This data set holds 9 crystals that contain nitrogen with their Poisson's ratio, bulk modulus and Young's modulus, all calculated with PET-MAD-S 1.6 using UPET.

\begin{tabular}{lrrrr}
\hline
crystal & structure & Poisson's ratio & bulk modulus (GPa) & Young's modulus (GPa) \\
\hline
Al6SbAs3N2 & P3m1 & 0.33 & 82.0 & 81.2 \\
Al2In4As5N & Cm & 0.30 & 66.4 & 79.3 \\
HfSi3Pb2N8 & C2 & 0.29 & 149.1 & 186.3 \\
Ta2Nb2N5 & Cm & 0.29 & 263.3 & 337.1 \\
AlGaAsN & Pc & 0.28 & 87.3 & 112.9 \\
ZnSiN2 & P3m1 & 0.26 & 184.6 & 263.8 \\
CrN & WC type & 0.25 & 267.6 & 397.5 \\
TaNb2VN4 & Pmm2 & 0.20 & 299.0 & 529.9 \\
YAlN2 & C2/m & 0.20 & 133.8 & 238.6 \\
\hline
\end{tabular}

The bulk modulus was highest for TaNb2VN4 and lowest for Al2In4As5N, with values of 299.0 GPa and 66.4 GPa. A higher bulk modulus tended to go with a higher Young's modulus in this table. HfSi3Pb2N8 and YAlN2 did not fit this. The bulk modulus of HfSi3Pb2N8 was higher (149.1 GPa against 133.8 GPa), but its Young's modulus, 186.3 GPa, was lower than the 238.6 GPa of YAlN2. The 4 crystals that contain aluminium had a mean bulk modulus of 92.4 GPa, the others one of 232.7 GPa.